### Computed shear modulus, mean nearest-neighbour distance and bulk modulus of crystals that contain boron

This entry collects shear modulus, mean nearest-neighbour distance and bulk modulus of 8 crystals that contain boron, each obtained with PBEsol in ABINIT 10.8.3.

| crystal | shear modulus (GPa) | mean nearest-neighbour distance (Å) | bulk modulus (GPa) |
|---|---|---|---|
| Lu2ZrB6 (R-3m) | 209.2 | 2.07 | 207.27 |
| B2PN (P3m1) | 193.2 | 1.69 | 222.78 |
| AlBAsN (R3m) | 104.0 | 1.79 | 152.46 |
| AlB3P4 (P-43m) | 102.3 | 2.05 | 135.81 |
| AlBP2 (P-4m2) | 75.0 | 2.11 | 115.30 |
| Al3BP4 (P-43m) | 58.2 | 2.16 | 99.96 |
| Al2BAs2P (P3m1) | 51.9 | 2.23 | 88.18 |
| GaInBP3 (P3m1) | 45.4 | 2.20 | 87.39 |

- Al2BAs2P has the largest mean nearest-neighbour distance in the table (2.23 Å), and B2PN has the smallest mean nearest-neighbour distance (1.69 Å).
- A larger mean nearest-neighbour distance generally goes with a lower bulk modulus across these crystals.
- The tendency does not hold for Lu2ZrB6 and AlBAsN. With a larger mean nearest-neighbour distance (2.07 Å against 1.79 Å), Lu2ZrB6 still has a higher bulk modulus (207.27 GPa against 152.46 GPa).
- Lu2ZrB6 and AlB3P4 nearly match in mean nearest-neighbour distance, at 2.07 Å and 2.05 Å, while their bulk moduli of 207.27 GPa and 135.81 GPa are well apart.